Values of densities of states near the Fermi level for crystals of three elements

Below are 12 crystals of three elements with their densities of states near the Fermi level. The values come from calculations with PBE, run in CP2K. The structures were not relaxed with the method used here. They were relaxed with PBEsol first. Unlike the other values, the mean atomic mass follows directly from the formula.

```
crystal	structure	DOS within 0.2 eV of the Fermi level (states/eV per atom)	mean atomic mass (u)
Zr5CN4	R-3m	0.322	52
YAuO3	R32	0.825	67
ZrCdH6	R-3m	0.168	26
Mn3Pt2W3	P-6m2	0.933	138
Li2ScAg2	C2/m	0.452	55
IrRuSi4	R-3m	0.397	68
Cu2AuSn	Ama2	0.263	111
MgCu3O4	P3m1	0.910	35
Nb2Cr2C3	I4/mmm	0.937	47
Ti2InC	P6_3/mmc	0.302	56
Cu2AgPt	P2	0.377	108
Ag2PtH4	I4/mmm	0.032	59
```

Knowing the density of states near the Fermi level of a crystal here says little about its mean atomic mass. Compare Mn3Pt2W3 and Nb2Cr2C3. Their density of states near the Fermi level is almost equal (0.933 states/eV per atom and 0.937 states/eV per atom), but their mean atomic mass is not (138 u and 47 u). The density of states near the Fermi level is highest for Nb2Cr2C3 (0.937 states/eV per atom) and lowest for Ag2PtH4 (0.032 states/eV per atom).